**Crystals of two elements compared by mean nearest-neighbour distance, band gap and density**

For 9 crystals of two elements, the table gives mean nearest-neighbour distance, band gap and density. The values come from GFN1-xTB calculations that I run in tblite 0.8.0. The column with the mean atomic mass needs no calculation beyond the formula.

| crystal | mean nearest-neighbour distance (Å) | mean atomic mass (u) | band gap (eV) | density (g/cm³) |
|---|---|---|---|---|
| Ge7Pb (Amm2) | 2.5276 | 89 | 0.000 | 5.640 |
| Ge9Sn (R3m) | 2.5018 | 77 | 0.000 | 5.114 |
| SiGe (P2_1/m) | 2.4470 | 50 | 0.323 | 3.617 |
| Si5Ge3 (P3m1) | 2.4424 | 45 | 0.232 | 3.262 |
| Si9Ge5 (R3m) | 2.4415 | 44 | 0.331 | 3.211 |
| MoSe3 (P4/ncc) | 2.3582 | 83 | 0.276 | 5.166 |
| GeC (R3m) | 2.0034 | 42 | 3.017 | 5.657 |
| GeC3 (P-4m2) | 1.7155 | 27 | 3.231 | 5.232 |
| SiC4 (R3m) | 1.6318 | 15 | 0.849 | 3.320 |

The density ranges from 3.211 g/cm³ for Si9Ge5 up to 5.657 g/cm³ for GeC. Here the density and the mean atomic mass seem unrelated, at least in any way the table makes clear. Of the crystals in the table, 4 contain silicon. Their mean density is 3.353 g/cm³, against 5.362 g/cm³ for the others.